In the table, calculated values of the density and volume per atom are given for 11 crystals of space group P4_2/mnm. The calculations were performed with VASP 6.6.1 at the PBEsol level. The mean atomic mass was determined from the formula of each crystal, not from the calculations.

| crystal | density (g/cm³) | mean atomic mass (u) | volume per atom (Å³) |
|---|---|---|---|
| Ta | 16.6 | 181 | 18.08 |
| CrO2 | 4.9 | 28 | 9.56 |
| TaO2 | 10.1 | 71 | 11.67 |
| ZnF2 | 4.9 | 34 | 11.65 |
| MnO2 | 4.7 | 29 | 10.31 |
| NiO | 5.7 | 37 | 10.80 |
| MgF2 | 3.2 | 21 | 10.87 |
| WO2 | 10.9 | 72 | 11.00 |
| GaO | 5.0 | 43 | 14.21 |
| SiO2 | 4.2 | 20 | 7.86 |
| ZnO | 5.5 | 41 | 12.39 |

The extremes of the density are given by Ta with 16.6 g/cm³ at the upper end and by MgF2 with 3.2 g/cm³ at the lower end. Crystals with a higher density tend to have a higher mean atomic mass as well.

A departure from this tendency is seen for NiO and GaO. Although the density of NiO (5.7 g/cm³) is higher than that of GaO (5.0 g/cm³), its mean atomic mass is lower, at 37 u against 43 u. That GaO is less dense than NiO while having heavier atoms is accounted for by the volume per atom alone. It is 14.21 Å³ for GaO and 10.80 Å³ for NiO, and density is the mean atomic mass divided by this volume.